**Computed density and mean nearest-neighbour distance for crystals of four elements**

For 11 crystals of four elements, the table gives the density and mean nearest-neighbour distance. The calculations used MACE-MPA-0 as implemented in MACE. The mean atomic mass needs no calculation. It follows from the formula.

| crystal | structure | mean atomic mass (u) | density (g/cm³) | mean nearest-neighbour distance (Å) |
|---|---|---|---|---|
| Ti2NbCo8Cu | Pmm2 | 60.30 | 8.1 | 2.468 |
| Mg2Zn3CdO6 | R3 | 37.76 | 4.8 | 2.008 |
| GaInFe2O6 | P-3m1 | 39.22 | 5.6 | 2.024 |
| TaWSi2Ge2 | C2/m | 94.37 | 10.5 | 2.684 |
| BaCu2SnSe4 | Ama2 | 87.38 | 5.3 | 2.592 |
| HfTa3Se7O | Pmm2 | 107.51 | 7.6 | 2.427 |
| Rb8SiGeO8 | P1 | 50.69 | 3.9 | 2.201 |
| La2ScFeO6 | R-3 | 47.46 | 6.1 | 2.110 |
| KFeSeS | Cc | 51.49 | 3.4 | 2.464 |
| Sr2LaTaO6 | P4/mmm | 59.11 | 6.0 | 2.273 |
| NaYZr2O6 | Fm-3m | 39.03 | 4.6 | 2.241 |

The largest mean nearest-neighbour distance in the table is that of TaWSi2Ge2, 2.684 Å. The smallest is that of Mg2Zn3CdO6, 2.008 Å. In general, a larger mean nearest-neighbour distance goes with a higher mean atomic mass, with some exceptions. Ti2NbCo8Cu and HfTa3Se7O go against this tendency. The mean nearest-neighbour distance of Ti2NbCo8Cu is larger (2.468 Å against 2.427 Å), yet its mean atomic mass is lower (60.30 u against 107.51 u).